# Crystals of space group Amm2 and their calculated net spin moments per atom

The following table holds calculated values. It gives the net spin moments per atom for 7 crystals of space group Amm2. The calculations used vdW-DF-cx in SIESTA. The crystal structures had been relaxed beforehand with a different method, PBE. The mean atomic mass is fixed by the composition. It was not calculated.

```
crystal        mean atomic mass (u)  net moment per atom (μB)
FeCoB2                         34.1                       0.2
Ba4Nb2AlFeO12                  50.5                       0.2
Ti3Co2NiGe3                    59.8                       0.0
Mn3Ni3Ge2                      60.8                       0.8
Mn3Co3Ge2                      60.9                       1.0
CoNi3Pd2                       74.6                       0.8
Mn3Ru3Ge2                      76.7                       0.9
```

Where the mean atomic mass is higher, the net spin moment per atom is usually larger too. Compare Ti3Co2NiGe3 with FeCoB2. The mean atomic mass is higher for Ti3Co2NiGe3 (59.8 u against 34.1 u). The net spin moment per atom is smaller for Ti3Co2NiGe3 (0.0 μB against 0.2 μB). This runs against the tendency. In mean atomic mass, Ti3Co2NiGe3 and Mn3Ni3Ge2 hardly differ (59.8 u and 60.8 u). In net spin moment per atom they differ clearly (0.0 μB and 0.8 μB).